The mean nearest-neighbour distance and band gap of 13 crystals that contain sulfur are given in the table below. None of these values is measured: each was calculated with PBE in CP2K.

```
crystal              mean nearest-neighbour distance (Å)  band gap (eV)
Cd6Te3Se2S (C2)                                   2.7635            0.0
Li2Cu2WS4 (I-42m)                                 2.3493            0.0
Sn3Te2S (I4/mmm)                                  3.0247            0.0
Bi2CS (Cm)                                        2.5322            0.0
InAuSeS (R3m)                                     2.7496            0.0
YNbS2O2 (P-4m2)                                   2.3402            0.2
ZnCu2GeS4 (I-42m)                                 2.3080            0.2
Pb5Se4S (R-3m)                                    3.0774            0.4
Cd3Te2S (I-4m2)                                   2.7419            0.5
Ga4Au4TeSe6S (Amm2)                               2.4437            0.6
Zn8Te3Se2S3 (Pm)                                  2.4632            0.8
Zn2CdS3 (P6_3mc)                                  2.3927            1.4
Cs4SnS4 (P-43m)                                   2.9525            2.0
```

In this table there is no clear relationship between the band gap and the mean nearest-neighbour distance. Looking at the mean nearest-neighbour distance, the two ends of the range are Pb5Se4S at 3.0774 Å and ZnCu2GeS4 at 2.3080 Å.